This table holds calculated electron affinity, ionisation energy and minimum direct gap for 6 films with (10-10) faces. The method was PBEsol+D3, run in SIESTA.

| crystal | crystal structure | film | electron affinity (eV) | ionisation energy (eV) | minimum direct gap (eV) |
|---|---|---|---|---|---|
| InN(10-10) | wurtzite | 9.3 Å | 4.7 | 5.207 | 0.47 |
| InAs(10-10) | wurtzite | 7.4 Å | 3.9 | 4.879 | 0.94 |
| HgTe(10-10) | wurtzite | 8.0 Å | 3.9 | 5.022 | 1.14 |
| ZnTe(10-10) | – | 7 Å, Te at the surface | 3.3 | 5.236 | 1.94 |
| Zn2TeSe(10-10) | – | 7 Å, Se at the surface | 3.6 | 5.799 | 2.15 |
| SiC(10-10) | wurtzite | 5.3 Å, H-capped | 1.8 | 5.034 | 3.40 |

- The minimum direct gap ranges from 0.47 eV for InN(10-10) to 3.40 eV for SiC(10-10).
- Compare the electron affinity with the minimum direct gap. In most cases the crystal whose electron affinity is larger has the smaller minimum direct gap.
- Compare Zn2TeSe(10-10) and ZnTe(10-10). Zn2TeSe(10-10) has the larger electron affinity, 3.6 eV against 3.3 eV. But its minimum direct gap, 2.15 eV, is larger than the 1.94 eV of ZnTe(10-10).